## Table of calculated band gaps: crystals that contain tellurium

This memo collects calculated band gaps for 11 crystals that contain tellurium. The calculations were run with HSE06 in VASP 6.6.1. Before these calculations, the structures were relaxed with r2SCAN. The mean atomic mass is taken from the formula of each crystal and was not calculated.

```
crystal      structure  mean atomic mass (u)  band gap (eV)
Au3BiTe4          C2/m                   164            0.0
InTlTe2         I4/mcm                   144            1.2
CuAgHgGeTe4       Ama2                   119            0.0
Cd3TeSe2          P2/m                   104            0.0
Cd8Te3Se4S        P3m1                   102            1.2
SrCa2Te3         P-3m1                    92            2.4
Sc2Ge2Te4Se         Cm                    92            1.1
MgZn3Te4         P-43m                    91            2.3
Cd3TeS2          I-4m2                    88            1.4
NaMg2AlTe4       I-42m                    76            3.0
Mg2ZnHgTeS3         Cm                    67            2.3
```

In most cases, a larger band gap goes together with a lower mean atomic mass. Compare SrCa2Te3 and Cd3TeS2: the band gap is larger for SrCa2Te3 (2.4 eV as opposed to 1.4 eV), yet the mean atomic mass of SrCa2Te3 is higher, at 92 u against 88 u. A further exception appears for InTlTe2 and Cd3TeSe2. Although the band gap of InTlTe2 (1.2 eV) is larger than that of Cd3TeSe2 (0.0 eV), the mean atomic mass of InTlTe2, 144 u, is higher than the 104 u found for Cd3TeSe2. Splitting the table by whether the crystals contain magnesium gives 3 crystals with a mean band gap of 2.5 eV, and a mean of 0.9 eV for the rest.